The following table gives calculated volume per atom, formation energy and maximum atomic spin moment for 15 crystals that contain manganese. The calculations used PBE+U and were carried out in VASP. The mean atomic mass is listed for reference only. It is taken from the formula and was not calculated.

| crystal | structure | volume per atom (Å³) | formation energy (eV/atom) | max. spin moment of an atom (μB) | mean atomic mass (u) |
|---|---|---|---|---|---|
| Rb4SrMn3F12 | R-3m | 18.92 | −3.16 | 4.66 | 41 |
| Li2MnPtF7 | Imma | 13.58 | −2.43 | 4.66 | 36 |
| MnCoSiO4 | Pnma | 11.35 | −2.34 | 4.62 | 29 |
| V2Mn2CrO8 | Cmce | 12.44 | −2.26 | 4.58 | 30 |
| Cs6MnGe2O8 | P-1 | 24.43 | −1.96 | 4.56 | 66 |
| Ti3MnIn2O9 | C2/m | 12.99 | −2.69 | 4.56 | 38 |
| Cs2K4Mn2O5 | P4_2/mnm | 23.20 | −1.53 | 4.40 | 47 |
| CaMn2Fe2O8 | C2/m | 10.72 | −1.97 | 4.27 | 30 |
| MnTlO3 | P6_3cm | 13.05 | −1.52 | 3.95 | 61 |
| NaMnAg2F6 | P2_1/c | 14.24 | −2.22 | 3.85 | 41 |
| LiMn4TlO10 | Pm | 12.74 | −1.53 | 3.80 | 37 |
| BaSrMn2O6 | P6_3/mmc | 12.69 | −2.50 | 3.02 | 43 |
| Sr3Ti2MnO9 | P6_3/mmc | 12.33 | −3.18 | 3.02 | 37 |
| Sr2MnGe2O8 | P4bm | 15.07 | −2.42 | 2.89 | 39 |
| Rb2V2MnO8 | P4bm | 18.02 | −2.21 | 2.79 | 35 |

Of the crystals listed, MnTlO3 has the highest formation energy (−1.52 eV/atom) and Sr3Ti2MnO9 has the lowest formation energy (−3.18 eV/atom). No clear trend links formation energy to mean atomic mass in this set of crystals. Although the formation energy of MnTlO3 (−1.52 eV/atom) almost matches that of LiMn4TlO10 (−1.53 eV/atom), the mean atomic mass does not: 61 u against 37 u.

The calculations cover structures regardless of whether they can be made. Some of these crystals exist only on paper.